# Crystals of space group Pn-3m: lattice parameter a and band gap

The table below gives the lattice parameter a and band gap of 9 crystals of space group Pn-3m, calculated with PBE+D3 in CP2K. Mean atomic masses are taken from the formulae and do not come from the calculations.

| crystal | mean atomic mass (u) | a (Å) | band gap (eV) |
|---|---|---|---|
| Hg3As2 | 150.3 | 6.51 | 0.000 |
| Cd3As2 | 97.4 | 6.40 | 0.000 |
| Hg3P2 | 132.7 | 6.29 | 0.000 |
| Mg3As2 | 44.6 | 6.19 | 0.353 |
| Mg3P2 | 27.0 | 6.01 | 1.066 |
| Zn3As2 | 69.2 | 5.88 | 0.000 |
| Ag2Se | 98.2 | 5.66 | 1.357 |
| Ag2S | 82.6 | 5.40 | 1.522 |
| Cu2O | 47.7 | 4.30 | 0.414 |

The largest lattice parameter a in the table belongs to Hg3As2, at 6.51 Å, and the smallest to Cu2O, at 4.30 Å. The lattice parameters a and band gaps broadly run in opposite directions: crystals with a larger lattice parameter a mostly show a smaller band gap. The tendency does not hold for Mg3As2 and Zn3As2. Here the crystal with the larger lattice parameter a, Mg3As2 (6.19 Å against 5.88 Å), has the larger band gap (0.353 eV against 0.000 eV). For the 4 crystals that contain arsenic, the lattice parameter a averages 6.25 Å. The remaining entries average 5.53 Å.